Calculated formation energy, density and maximum zone-centre phonon frequency without LO shift for crystals of space group C2/m

The table lists formation energy, density and maximum zone-centre phonon frequency without LO shift for 15 crystals of space group C2/m, all calculated with PET-OMat-S+D3(BJ) in UPET.

```
crystal,formation energy (eV/atom),density (g/cm³),"max. phonon at Γ, no LO shift (cm⁻¹)"
B2PN,-0.26,2.37,1215
Mg2ZnCl6,-1.88,2.77,345
PSeS,-0.02,3.70,489
P2TeSeS,0.01,4.48,420
Cd2HgCl6,-1.17,4.61,222
CaCdI4,-1.40,4.85,201
AuBiCl4,-0.81,5.20,241
InSbS,-0.35,5.30,269
As2Se3,-0.13,5.53,246
InAuBr4,-0.71,5.93,183
As2Te2Se,0.00,6.24,208
Sb2Te2Se,-0.12,6.55,177
InTe,-0.30,6.60,180
ZrHfSe4,-1.34,6.66,245
HfSeS,-1.52,6.94,310
```

No clear relation between density and formation energy was found in this table.